**Crystals of space group P-3m1, calculated minimum direct gaps**

For 7 crystals of space group P-3m1, minimum direct gaps were calculated with HSE06 using VASP. The results are tabulated below. The underlying structures come from a prior relaxation with PBEsol. Mean atomic masses are taken from the formulas, not from the calculations.

```
crystal      mean atomic mass (u)  minimum direct gap (eV)
Rb4HfPtBr12                  93.0                    2.529
Ce2TiO6                      47.1                    2.577
Rb4VGaF12                    38.4                    2.787
Ce2HfO6                      61.6                    3.327
Ce2ZrO6                      51.9                    3.508
ScGaCu2O4                    38.2                    3.653
YAl2InO6                     35.4                    4.638
```

A higher mean atomic mass generally goes with a smaller minimum direct gap in this set. An exception: the mean atomic mass of Ce2HfO6 is higher than that of Ce2TiO6 (61.6 u against 47.1 u), whereas its minimum direct gap is larger (3.327 eV against 2.577 eV). The mean atomic mass is higher for Ce2ZrO6 (51.9 u) than for Rb4VGaF12 (38.4 u), but the minimum direct gap is larger for Ce2ZrO6 (3.508 eV) than for Rb4VGaF12 (2.787 eV), so this pair is another exception. For Rb4VGaF12 and ScGaCu2O4, the mean atomic mass is nearly equal (38.4 u, 38.2 u), whereas the minimum direct gap is clearly not (2.787 eV, 3.653 eV).